# Table: density, mean nearest-neighbour distance and band gap, crystals of space group Imm2 that contain selenium

Table of density, mean nearest-neighbour distance and band gap, calculated with PBE in GPAW, covering 8 crystals of space group Imm2 that contain selenium.

```
crystal      density (g/cm³)  mean nearest-neighbour distance (Å)  band gap (eV)
GeSb2Te2Se2            5.686                                2.718            0.0
ZrAu2PbSe4             7.719                                2.670            0.0
BaZrAu2Se4             6.122                                2.669            0.0
SnBi2Se2S              7.350                                2.988            0.0
SnPb4Te4Se             7.556                                3.145            0.4
Cd3Te2Se               5.521                                2.741            0.5
Zn2CdSeS2              4.641                                2.424            1.1
MgCd2Se2S              4.456                                2.553            1.2
```

The density broadly runs against the band gap: a larger band gap usually comes with a lower density. Compare SnPb4Te4Se with GeSb2Te2Se2: SnPb4Te4Se has the larger band gap (0.4 eV against 0.0 eV) but the higher density (7.556 g/cm³ against 5.686 g/cm³). The 3 crystals that contain cadmium have a mean band gap of 0.9 eV, the others one of 0.1 eV.